This table lists the volume per atom, density and effective electron mass of 6 crystals that contain silicon, which I calculated with WC in Quantum ESPRESSO.

```
crystal               volume per atom (Å³)  density (g/cm³)  electron mass (mₑ)
ZrSiC2 (P6_3mc)                     13.181            4.514               0.454
SiO2 (Ama2)                         15.457            2.152               0.554
ZnSiN2 (P3m1)                       10.477            4.813               0.225
SiGeC4N8 (P-43m)                    22.273            1.389               1.131
HfSiC2 (P6_3mc)                     13.090            7.313               0.503
VCoSi (half-Heusler)                12.917            5.912               0.336
```

In this table SiGeC4N8 reaches the largest effective electron mass, 1.131 mₑ, while ZnSiN2 has the smallest effective electron mass, 0.225 mₑ. On the whole, a larger effective electron mass goes with a larger volume per atom in this table. Compare HfSiC2 with ZrSiC2. With 0.503 mₑ against 0.454 mₑ, HfSiC2 has a larger effective electron mass, yet its volume per atom of 13.090 Å³ is smaller than the 13.181 Å³ of ZrSiC2. Of the crystals in the table, 3 contain carbon. Their mean effective electron mass is 0.696 mₑ, while the others average 0.372 mₑ.